Here we compare 6 crystals that contain lead by their volumes per atom. The values are not measured but calculated, with r2SCAN+D4 in the unnamed plane-wave code. Note the difference in kind: the mean atomic mass comes from the formula, not from the calculations.

| crystal | mean atomic mass (u) | volume per atom (Å³) |
|---|---|---|
| Li3Pb (Fm-3m) | 57.00 | 18.34 |
| PbS (WC type) | 119.63 | 26.57 |
| PbS (rock salt) | 119.63 | 26.35 |
| PbSe (rock salt) | 143.09 | 29.10 |
| PbSe (Cmcm) | 143.09 | 28.82 |
| PbTe (rock salt) | 167.40 | 34.40 |

Of all the crystals listed, PbTe has the largest volume per atom (34.40 Å³) and Li3Pb the smallest (18.34 Å³). Crystals with a larger volume per atom mostly have a higher mean atomic mass as well. Along PbS (rock salt) 26.35 Å³, PbSe (rock salt) 29.10 Å³, PbTe 34.40 Å³, where one element moves down its group while the rest stay the same, the volume per atom increases step by step.